Degree of spin polarisation near the Fermi level, maximum atomic spin moment and density of states near the Fermi level of crystals that contain germanium

Each of the 9 crystals that contain germanium in the table was calculated with r2SCAN using the unnamed plane-wave code, and the columns give their degree of spin polarisation near the Fermi level, maximum atomic spin moment and density of states near the Fermi level.

```
crystal,degree of spin polarisation (%),max. spin moment of an atom (μB),DOS within 0.2 eV of the Fermi level (states/eV per atom)
HoRu2Ge2 (I4/mmm),62,3.635,1.290
VCd2Ge (P4/mmm),56,2.458,0.560
ZrVGe2 (P4/mmm),48,1.404,0.434
TaRu2Ge (P4/mmm),35,0.352,0.561
VZn2Ge (P4/mmm),33,1.629,0.448
Co2Pd2SiGe (P-6m2),29,1.665,0.380
Sc2V2SiGe (P4mm),27,0.226,0.549
Mn3Ge2Sn (P6/mmm),22,2.527,0.415
Co2Pt2SiGe (P-6m2),19,1.670,0.342
```

As a rule, though not always, a crystal with a higher degree of spin polarisation near the Fermi level also has a higher density of states near the Fermi level. The trend does not hold for ZrVGe2 and Sc2V2SiGe. With 48 %, ZrVGe2 has the higher degree of spin polarisation near the Fermi level (against 27 % for Sc2V2SiGe), but its density of states near the Fermi level is lower: 0.434 states/eV per atom against 0.549 states/eV per atom. The density of states near the Fermi level ranges from 0.342 states/eV per atom for Co2Pt2SiGe to 1.290 states/eV per atom for HoRu2Ge2.